# Crystals of space group Imm2: lattice parameter a and longitudinal speed of sound

This table gives the lattice parameter a and longitudinal speed of sound of 9 crystals of space group Imm2. The values come from GFN1-xTB calculations run in tblite 0.8.0.

```
crystal     a (Å)  longitudinal speed of sound (km/s)
In5AsP3N   4.1254                                 4.3
Ge7Sn3     4.2316                                 4.4
Ga5As4N    3.9742                                 4.5
SiGe7Sn2   4.1703                                 4.7
Si2Ge7Sn   4.1145                                 5.0
Al2In3P5   4.0987                                 5.4
Al2InP3    4.0401                                 6.0
B5SbAs2P2  3.3426                                 8.0
B5SbP4     3.3028                                 9.0
```

The largest value of the longitudinal speed of sound is 9.0 km/s, for B5SbP4. The smallest is 4.3 km/s, for In5AsP3N. A higher longitudinal speed of sound tends to go with a smaller lattice parameter a. The rule does not hold for every pair. Si2Ge7Sn and Ga5As4N form an exception. The longitudinal speed of sound of Si2Ge7Sn is 5.0 km/s, against 4.5 km/s for Ga5As4N. The lattice parameter a of Si2Ge7Sn is 4.1145 Å, which is larger than the 3.9742 Å of Ga5As4N. The mean longitudinal speed of sound is 6.5 km/s for the 5 crystals that contain phosphorus. It is 4.7 km/s for the remaining crystals.